The table lists the band gaps of 17 crystals of four elements, as calculated with PBE0@PBE in GPAW. The structures entering these calculations were taken from an earlier relaxation with PBE. The column of mean atomic mass requires no calculation, as it is determined by the formula. Calculations of this kind do not show whether all of these crystals can be made, and some of them exist only on paper.

```
crystal	band gap (eV)	mean atomic mass (u)
Li3AlGa2O6 (C2/m)	6.70	23.6
MgMoH2O5 (P-1)	6.58	22.5
Sr4Zr3SnO12 (P4/m)	6.37	46.7
Sr2HfSnO6 (Fm-3m)	6.20	56.8
SrZrAl2O6 (Imm2)	6.19	32.9
BaSrZr2O6 (Cmmm)	5.71	50.3
BaPbSO5 (Cm)	5.58	57.1
Li2TaNbO6 (R-3)	5.40	38.4
Al4Bi3AsO12 (R3m)	4.89	50.1
Ca2ZrSnO6 (P4/mmm)	4.86	38.6
Na2ZrMoO6 (R3)	4.53	32.9
RbKHgO2 (I4mm)	4.29	71.4
CsKPdBr4 (Pmmm)	3.43	85.4
ZnCd2Se2S (Imm2)	2.22	80.0
Cs2SnPbI6 (P4/mmm)	2.04	135.3
ZnCd3Te2Se2 (Cmm2)	1.92	102.0
Pb4AsTe2Br (P-1)	1.23	154.9
```

The band gap is largest for Li3AlGa2O6, at 6.70 eV, and smallest for Pb4AsTe2Br, at 1.23 eV. The table shows a tendency for the mean atomic mass to be lower in crystals whose band gap is larger.

The tendency does not hold for every pair. For Sr2HfSnO6, the band gap is larger than for Na2ZrMoO6 (6.20 eV and 4.53 eV), but the mean atomic mass is higher (56.8 u and 32.9 u). Among the crystals listed, 12 contain oxygen. Their mean band gap is 5.61 eV, compared with 2.17 eV for the rest.